For 18 crystals that contain hafnium, maximum zone-centre phonon frequency without LO shift, formation energy, minimum optical phonon frequency and bulk modulus were calculated with PET-OMat-S in UPET and are tabulated below.

| crystal | structure | max. phonon at Γ, no LO shift (cm⁻¹) | formation energy (eV/atom) | min. optical phonon at Γ (cm⁻¹) | bulk modulus (GPa) |
|---|---|---|---|---|---|
| HfW5N6 | C2/m | 658.8 | -0.246 | -263 | 247 |
| HfTaSi2 | Pmmm | 370.4 | -0.323 | -72 | 150 |
| HfCrGa4 | Pmmm | 242.5 | -0.044 | 41 | 79 |
| Hf5GeN8 | R-3m | 807.9 | -1.333 | 50 | 203 |
| HfSi3Ge2C2 | Pm | 891.8 | 0.007 | 53 | 117 |
| HfCrAlC | P6_3mc | 623.7 | -0.396 | 67 | 142 |
| ZrHf3Nb2N6 | P3m1 | 538.1 | -1.527 | 69 | 253 |
| HfVW2Si4 | Pm | 444.4 | -0.258 | 77 | 187 |
| Hf2NbMoN4 | P3m1 | 481.9 | -1.028 | 80 | 266 |
| ScHfSn | P4/nmm | 199.6 | -0.492 | 84 | 77 |
| Hf3Ti2WN6 | Pm | 599.8 | -1.493 | 90 | 266 |
| HfTi2V2Si3 | Pmmm | 382.7 | -0.392 | 92 | 146 |
| HfTa2Si6 | C222 | 385.8 | -0.453 | 93 | 167 |
| Zr7HfN8 | P2/m | 498.1 | -1.818 | 101 | 238 |
| HfSi5N8 | R-3m | 919.6 | -0.918 | 110 | 248 |
| HfTi2WSi4 | Pm | 443.9 | -0.582 | 116 | 164 |
| Hf5CN4 | I4/m | 605.8 | -1.681 | 119 | 251 |
| HfTiSi4 | P2/c | 388.4 | -0.496 | 119 | 133 |

HfSi3Ge2C2 shows the highest formation energy here (0.007 eV/atom), while Zr7HfN8 shows the lowest (-1.818 eV/atom). Broadly, a crystal with a higher bulk modulus has a lower formation energy. One case against the tendency is HfW5N6 versus HfTiSi4: bulk modulus 247 GPa against 133 GPa, but formation energy -0.246 eV/atom against -0.496 eV/atom, so the formation energy of HfW5N6 is higher. In a further exception, the bulk modulus of HfVW2Si4 is higher than that of ScHfSn, 187 GPa against 77 GPa, while its formation energy is higher, -0.258 eV/atom against -0.492 eV/atom. The 8 crystals that contain nitrogen have a mean formation energy of -1.256 eV/atom, the others one of -0.343 eV/atom.

The table reports imaginary frequencies as negative numbers. Where they occur, the structure is not stable in this form.